Each row of the table is one of 9 crystals that contain silicon, and the columns give its maximum zone-centre phonon frequency without LO shift, minimum optical phonon frequency, volume per atom and minimum direct gap. The numbers were calculated in CP2K 2026.2 with PBE.

| crystal | structure | max. phonon at Γ, no LO shift (cm⁻¹) | min. optical phonon at Γ (cm⁻¹) | volume per atom (Å³) | minimum direct gap (eV) |
|---|---|---|---|---|---|
| SiSn3O8 | R-3 | 674 | 96.7 | 10.6 | 0.7 |
| FeSi | P2_13 | 467 | 210.0 | 11.0 | 0.2 |
| SiSn3C4 | P-43m | 659 | 141.3 | 14.9 | 1.9 |
| Si3Ge | P2_1/m | 490 | 70.2 | 21.2 | 0.4 |
| Si3Ge | Pmn2_1 | 489 | 98.7 | 21.2 | 0.8 |
| Si6GeSn | R3m | 469 | 88.7 | 22.5 | 0.3 |
| SiGe3 | R3m | 382 | 68.7 | 23.0 | 0.2 |
| Si5Ge6Sn | C2 | 390 | 75.3 | 23.3 | 0.6 |
| Si4GeSn | P3m1 | 466 | 61.6 | 23.5 | 0.2 |

Averaging the minimum direct gap over the 6 crystals that contain germanium gives 0.4 eV. The same average over the other crystals gives 0.9 eV. As a rule, the minimum direct gap is larger where the maximum zone-centre phonon frequency without LO shift is higher. This is a tendency, not a strict law. Compare FeSi with Si5Ge6Sn. Although FeSi has the higher maximum zone-centre phonon frequency without LO shift (467 cm⁻¹, against 390 cm⁻¹), its minimum direct gap of 0.2 eV is smaller than the 0.6 eV of Si5Ge6Sn.